## Calculated values of density and volume per atom for crystals with the bcc structure

For 7 crystals with the bcc structure, the following table gives the density and volume per atom. These values come from calculations with PBE+D4, carried out in the unnamed code.

```
crystal  density (g/cm³)  volume per atom (Å³)
In                  7.24                  26.3
Sn                  7.51                  26.2
Mg                  1.81                  22.3
Cd                  8.52                  21.9
Ta                 16.70                  18.0
Nb                  8.61                  17.9
W                  19.31                  15.8
```

A general trend links the two properties, in that a larger volume per atom usually comes with a lower density. In and Mg run against this tendency. In has the larger volume per atom (26.3 Å³ against 22.3 Å³), while its density of 7.24 g/cm³ is higher than the 1.81 g/cm³ of Mg.

At first sight one might expect In to be less dense than Mg, because each of its atoms occupies more volume. Its atoms, however, are heavier on average, 115 u compared with 24 u, and because density is mean atomic mass over volume per atom, this is enough to make In the denser crystal. Although Ta and Nb hardly differ in volume per atom (18.0 Å³ and 17.9 Å³), they are clearly apart in density, the values being 16.70 g/cm³ for Ta and 8.61 g/cm³ for Nb.